### Gap between filled and empty levels and maximum atomic spin moment for point defects in crystals that contain calcium

This table holds gap between filled and empty levels and maximum atomic spin moment of 8 point defects in crystals that contain calcium. None of it is measured. I calculated everything with PBE in CP2K 2026.2. I relaxed all crystal structures with PBEsol before these calculations.

```
crystal     crystal structure                        defect  gap between filled and empty levels (eV)  max. spin moment of an atom (μB)
Sr2CaTeO6              P2_1/c                       4.17% N                                      0.80                              0.88
CaF2                 fluorite     S-doped, cell of 24 atoms                                      0.82                              0.82
CaMg4O5                  R-3m                       6.67% P                                      0.00                              0.68
CaY2Te2Se2               P2/m    Bi-doped, cell of 28 atoms                                      0.15                              0.64
CaMgS2                   R-3m    In-doped, cell of 28 atoms                                      0.20                              0.50
CaIn2O4                spinel    Ag-doped, cell of 28 atoms                                      0.00                              0.33
CaMgO2                   R-3m  Mg vacancy, cell of 27 atoms                                      0.00                              0.27
Ca3SiO                   Imma  Si vacancy, cell of 29 atoms                                      0.00                              0.00
```

A larger gap between filled and empty levels tends to go with a larger maximum atomic spin moment, though not in every case. Compare In-doped CaMgS2 and CaMg4O5 with 6.67% P. The gap between filled and empty levels of In-doped CaMgS2 is larger (0.20 eV against 0.00 eV), but its maximum atomic spin moment, 0.50 μB, is smaller than that of CaMg4O5 with 6.67% P, 0.68 μB.